**Calculated Fermi velocities of crystals of three elements**

None of the numbers below were measured. The Fermi velocities of these 7 crystals of three elements were calculated with PBE+SOC in VASP 6.6.1. The structures themselves were not relaxed in these calculations. That step had been done earlier with PBE. Mean atomic masses need no calculations of this kind, since the formula fixes them.

```json
[
  {"crystal": "MoSiC2", "structure": "P-4m2", "mean atomic mass (u)": 37.01, "mean Fermi velocity (×10⁵ m/s)": 3.73},
  {"crystal": "ZrMoN2", "structure": "P-3m1", "mean atomic mass (u)": 53.80, "mean Fermi velocity (×10⁵ m/s)": 3.44},
  {"crystal": "HfMoN2", "structure": "P-3m1", "mean atomic mass (u)": 75.61, "mean Fermi velocity (×10⁵ m/s)": 3.54},
  {"crystal": "TaGe2Sn", "structure": "P3m1", "mean atomic mass (u)": 111.23, "mean Fermi velocity (×10⁵ m/s)": 3.06},
  {"crystal": "NbSiC2", "structure": "R3m", "mean atomic mass (u)": 36.25, "mean Fermi velocity (×10⁵ m/s)": 3.33},
  {"crystal": "K2InTl", "structure": "F-43m", "mean atomic mass (u)": 99.35, "mean Fermi velocity (×10⁵ m/s)": 4.76},
  {"crystal": "TaSiC2", "structure": "P-4m2", "mean atomic mass (u)": 58.26, "mean Fermi velocity (×10⁵ m/s)": 3.73}
]
```

No crystal in the table exceeds the Fermi velocity of K2InTl, at 4.76 ×10⁵ m/s, and none falls below that of TaGe2Sn, at 3.06 ×10⁵ m/s. In this table, Fermi velocity and mean atomic mass show no clear connection.